# Point defects in crystals that contain phosphorus compared by outward shift of the neighbours and maximum gap near the Fermi level

The table lists outward shift of the neighbours and maximum gap near the Fermi level for 17 point defects in crystals that contain phosphorus, calculated with r2SCAN in the unnamed code.

```
crystal	crystal structure	defect	mean outward shift of neighbours (Å)	max. gap near the Fermi level (eV)
SrCaCd4P4	C2/m	Cd vacancy (site 1 of 2), cell of 29 atoms	0.023	1.3
Al5GaP6	Cm	P vacancy (site 3 of 6), cell of 47 atoms	-0.195	1.2
Ga5As4P	Cm	P-on-As antisite (site 2 of 4), cell of 30 atoms	-0.063	1.2
Al2In2AsP3	Cm	P vacancy (next to 1 Al and 3 In), +0.5% biaxial strain in the (001) plane, cell of 47 atoms	-0.188	1.0
TiPBr	–	P-on-Ti antisite, sheet, cell of 36 atoms	0.027	0.9
Ga2AsP	P-4m2	P vacancy, cell of 31 atoms	-0.160	0.8
GaAlP2	R3m	Al vacancy, cell of 27 atoms	0.023	0.7
Ga2In4As3P3	Cm	Ga-on-In antisite (site 3 of 4), cell of 36 atoms	-0.144	0.6
AlGaInSb2P	C222_1	Sb-on-P antisite, cell of 24 atoms	0.186	0.6
Al2In5P5N2	Imm2	P-on-N antisite (next to 2 Al and 2 In), cell of 28 atoms	0.296	0.5
NaSrIn3P4	P-43m	In-on-Sr antisite, cell of 36 atoms	-0.266	0.5
HgP4	P2_1/c	P-on-Hg antisite, cell of 40 atoms	-0.088	0.4
Al4PN3	P-43m	N-on-P antisite, cell of 64 atoms	-0.270	0.4
In4SbAsP2	Pmm2	P-on-In antisite (next to 1 As, 2 P and 1 Sb), cell of 32 atoms	-0.112	0.4
In6As5P	Cm	In vacancy (site 5 of 6), cell of 35 atoms	-0.292	0.3
Al2AsP	P3m1	P-on-Al antisite (site 3 of 6), cell of 48 atoms	0.053	0.3
AlGa2In3P6	P31m	In-on-P antisite (next to 1 Al and 3 In), cell of 36 atoms	0.172	0.2
```

Here the outward shift of the neighbours gives no clear indication of the maximum gap near the Fermi level. The outward shift of the neighbours ranges from -0.292 Å for the In vacancy in In6As5P to 0.296 Å for the P-on-N antisite in Al2In5P5N2.